Mean nearest-neighbour distances of crystals that contain tin

This table gives calculated values of mean nearest-neighbour distances for 13 crystals that contain tin. The calculations were done with PBEsol in VASP. Unlike the other columns, the mean atomic mass is simply worked out from the formula of each crystal.

| crystal | mean atomic mass (u) | mean nearest-neighbour distance (Å) |
|---|---|---|
| LaTaSn2O6 (C2/m) | 65 | 2.080 |
| Si4Ge2SnC3 (I-4m2) | 41 | 2.067 |
| La2Zn6Sn3 (P-62m) | 93 | 2.734 |
| Ti2SnO (Cmmm) | 58 | 2.193 |
| Si2Sn (P6/mmm) | 58 | 2.638 |
| Cs3Sn2PbI9 (P-3m1) | 132 | 3.328 |
| Sn4Pb2Se3S3 (P2/m) | 102 | 2.938 |
| MgCdSn8Se10 (P3m1) | 94 | 2.834 |
| Sr3Ti2SnO9 (P4/mmm) | 41 | 2.116 |
| GeSnSb4S8 (Cm) | 67 | 2.537 |
| SnPbBr2O (Immm) | 100 | 2.569 |
| Cd2SnTeS2 (Imm2) | 89 | 2.765 |
| Ca3HfSnO7 (I4mm) | 44 | 2.108 |

Broadly speaking, where the mean atomic mass is higher, the mean nearest-neighbour distance is larger as well. Compare SnPbBr2O with Cd2SnTeS2. Although SnPbBr2O has the higher mean atomic mass of the two (100 u and 89 u), its mean nearest-neighbour distance of 2.569 Å is smaller than the 2.765 Å of Cd2SnTeS2. The mean nearest-neighbour distance ranges from 2.067 Å for Si4Ge2SnC3 up to 3.328 Å for Cs3Sn2PbI9.

These results do not show whether each crystal can be made in practice, and some of them are known only on paper.